# Band gaps of crystals of space group C2/m that contain oxygen

Values for band gaps of 10 crystals of space group C2/m that contain oxygen come from HSE06 calculations run in the unnamed plane-wave code. Geometries come from an earlier relaxation with PBEsol. Only the mean atomic mass is not a calculated value. It follows from the formula.

| crystal | mean atomic mass (u) | band gap (eV) |
|---|---|---|
| Cs2CuAuO2 | 93.1 | 2.189 |
| Sr4SnPbO8 | 57.5 | 3.426 |
| Sr4TiSnO8 | 46.1 | 5.008 |
| Cd2As2O7 | 44.2 | 3.586 |
| ZrSiO4 | 30.6 | 6.083 |
| MgZnO2 | 30.4 | 4.056 |
| Ca2Ti3O8 | 27.1 | 4.429 |
| MgV2O6 | 24.7 | 4.063 |
| Sc2Si2O7 | 23.5 | 6.460 |
| Li2CO3 | 12.3 | 6.508 |

Li2CO3 tops the table in band gap with 6.508 eV, while Cs2CuAuO2 sits at the bottom with 2.189 eV. Where the band gap is larger, the mean atomic mass is mostly lower. Sr4TiSnO8 and MgZnO2 go against this: Sr4TiSnO8 has the larger band gap (5.008 eV vs 4.056 eV), yet its mean atomic mass is higher (46.1 u vs 30.4 u).